## Table of density of states near the Fermi level, surface energy and work function for films that contain molybdenum

Each row of the table corresponds to one of 10 films that contain molybdenum and gives its density of states near the Fermi level, surface energy and work function. The values were calculated with PBE using GPAW 26.7.0.

| crystal | crystal structure | film | DOS within 0.2 eV of the Fermi level (states/eV per atom) | surface energy (J/m²) | work function (eV) |
|---|---|---|---|---|---|
| HfMoN2(11-20) | P-6m2 | 7.3 Å | 0.341 | 1.177 | 3.184 |
| TiMoN2(11-20) | P-6m2 | 5.8 Å | 0.871 | 2.059 | 3.976 |
| MoC(10-10) | NiAs type | 12.6 Å | 0.394 | 2.148 | 4.436 |
| TiMoP2(010) | Imm2 | 6.6 Å | 0.752 | 2.195 | 4.365 |
| TiMo(001) | P2_1/m | 15.2 Å | 1.304 | 2.225 | 3.412 |
| MoP(11-20) | WC type | 9.7 Å | 0.911 | 2.377 | 4.566 |
| RuMo(11-20) | WC type | 9.7 Å | 1.077 | 2.578 | 4.243 |
| WMo(110) | CsCl type | 4.5 Å | 0.874 | 2.885 | 4.458 |
| Nb3Mo4(110) | C2/m | 9.2 Å | 1.034 | 3.014 | 3.746 |
| W5Mo2(001) | C2/m | 5.3 Å | 1.149 | 3.393 | 3.794 |

In this table, the work function and the density of states near the Fermi level show no clear relation to each other. The work function is largest for MoP(11-20), with 4.566 eV, and smallest for HfMoN2(11-20), with 3.184 eV. A close match in work function does not imply a close match in density of states near the Fermi level, as the comparison of MoC(10-10) and WMo(110) shows: their work functions are 4.436 eV and 4.458 eV, their densities of states near the Fermi level 0.394 states/eV per atom and 0.874 states/eV per atom.